Crystals with the wurtzite structure: calculated lattice parameter c and elastic constant C11

The table below lists the lattice parameter c and elastic constant C11 of 17 crystals with the wurtzite structure. All values were calculated with r2SCAN in GPAW.

| crystal | c (Å) | C11 (GPa) |
|---|---|---|
| HgTe | 7.629 | 58 |
| CdTe | 7.580 | 60 |
| HgSe | 7.170 | 68 |
| InSb | 7.586 | 75 |
| MgSe | 6.815 | 75 |
| HgS | 6.864 | 78 |
| CdS | 6.759 | 85 |
| InAs | 7.077 | 101 |
| AlSb | 7.170 | 103 |
| ZnSe | 6.555 | 108 |
| SiSn | 6.991 | 126 |
| GaAs | 6.599 | 142 |
| AlP | 6.356 | 164 |
| GaP | 6.366 | 171 |
| SiGe | 6.468 | 179 |
| BP | 5.297 | 427 |
| GeC | 5.307 | 440 |

Of all entries, GeC shows the highest elastic constant C11, at 440 GPa, while HgTe shows the lowest elastic constant C11, at 58 GPa. Looking down the table, one sees that the elastic constant C11 mostly runs opposite to the lattice parameter c: crystals with a larger lattice parameter c usually have a lower elastic constant C11. A comparison of AlSb with MgSe runs against this tendency: AlSb has a larger lattice parameter c (7.170 Å against 6.815 Å), and yet its elastic constant C11, 103 GPa, is higher than the 75 GPa of MgSe. Here, too, the tendency does not hold for SiSn compared with CdS. With 6.991 Å, SiSn has the larger lattice parameter c of the two (against 6.759 Å for CdS), but its elastic constant C11, 126 GPa, is higher than that of CdS, 85 GPa. The 3 crystals that contain phosphorus have a mean elastic constant C11 of 254 GPa, compared with 121 GPa for the remaining crystals. The series BP 427 GPa, AlP 164 GPa, GaP 171 GPa differs in a single element, taken from successive rows of one group, yet the elastic constant C11 shows no steady trend along it.